Volume per atom, c-axis phonon-limited resistivity at 300 K, electron mean free path at 300 K and electron–phonon coupling constant in crystals that contain vanadium

Below you find the volume per atom, c-axis phonon-limited resistivity at 300 K, electron mean free path at 300 K and electron–phonon coupling constant of 6 crystals that contain vanadium. None of these values were measured. They were calculated with r2SCAN in the unnamed plane-wave code.

| crystal | structure | volume per atom (Å³) | c-axis phonon-limited resistivity at 300 K (μΩ cm) | electron mean free path at 300 K (nm) | electron–phonon coupling λ |
|---|---|---|---|---|---|
| VAs | NiAs type | 15.1 | 29.9 | 4.64 | 0.26 |
| V3Pd2 | I4/mmm | 13.9 | 40.9 | 5.52 | 0.43 |
| HfNbV2N4 | P3m1 | 9.8 | 294.0 | 7.57 | 0.23 |
| ZrNb2VN4 | P3m1 | 10.5 | 225.8 | 7.84 | 0.26 |
| VNi3 | I4/mmm | 10.9 | 12.9 | 9.76 | 0.19 |
| VMo2 | I4/mmm | 14.8 | 5.1 | 17.65 | 0.24 |

There is a tendency in the table. Crystals with a larger volume per atom generally show a lower c-axis phonon-limited resistivity at 300 K. It holds for most crystals, but not necessarily for all. Here is one exception. The volume per atom of VAs is 15.1 Å³, and that of VNi3 is 10.9 Å³. So VAs has the larger volume per atom. But the c-axis phonon-limited resistivity at 300 K of VAs is higher: 29.9 μΩ cm, compared with 12.9 μΩ cm for VNi3. Which crystal has the largest volume per atom? The answer is VAs, with 15.1 Å³. The smallest volume per atom is found for HfNbV2N4, with 9.8 Å³.